## Table of band gap, density and mean nearest-neighbour distance for crystals that contain selenium

In this exercise we work with 14 crystals that contain selenium, whose band gap, density and mean nearest-neighbour distance were computed at the PBE+D3(BJ) level in Quantum ESPRESSO 7.5. Unlike the other columns, the mean atomic mass comes from the chemical formula, not from the calculations.

| crystal | structure | band gap (eV) | mean atomic mass (u) | density (g/cm³) | mean nearest-neighbour distance (Å) |
|---|---|---|---|---|---|
| Al2Se2BrCl | Pmm2 | 1.216 | 55 | 4.01 | 2.46 |
| Li4Ga4Se7S | P3m1 | 0.000 | 56 | 4.06 | 2.43 |
| Sn3Se4S2 | R3 | 0.539 | 82 | 5.55 | 2.66 |
| ZnCd3Se4 | I-42m | 0.646 | 90 | 6.37 | 2.62 |
| Ba2SeO | P3m1 | 1.935 | 92 | 4.35 | 2.71 |
| Ga2Te2Se | R-3m | 0.000 | 95 | 6.52 | 2.74 |
| GaSbTeSe2 | R3m | 0.000 | 95 | 6.32 | 2.76 |
| Bi4SeS3Cl4 | Pm | 1.713 | 96 | 6.17 | 2.75 |
| Bi4Se3SCl4 | Pm | 1.694 | 104 | 6.37 | 2.81 |
| Ga4Tl4Se7S | P3m1 | 0.000 | 105 | 6.42 | 2.59 |
| AlAuTeSe | Pmm2 | 0.000 | 108 | 7.54 | 2.66 |
| BiSbSe3 | R3m | 0.000 | 114 | 6.95 | 2.86 |
| Bi3Sb3Te6SeS2 | Cm | 0.165 | 127 | 7.04 | 2.97 |
| Bi5SbTe5Se | P3m1 | 0.000 | 157 | 8.04 | 3.07 |

- Reading down the column, Bi5SbTe5Se has the largest mean nearest-neighbour distance, 3.07 Å, and Li4Ga4Se7S the smallest, 2.43 Å.
- If the rows are compared pairwise, the one with the higher mean atomic mass usually also has the larger mean nearest-neighbour distance.
- Against the tendency, AlAuTeSe combines a higher mean atomic mass than GaSbTeSe2 (108 u against 95 u) with a mean nearest-neighbour distance that is smaller (2.66 Å against 2.76 Å).
- Likewise, compare Ga4Tl4Se7S with Ba2SeO. The mean atomic mass of Ga4Tl4Se7S is higher (105 u versus 92 u), and still its mean nearest-neighbour distance of 2.59 Å is smaller than that of Ba2SeO, which is 2.71 Å.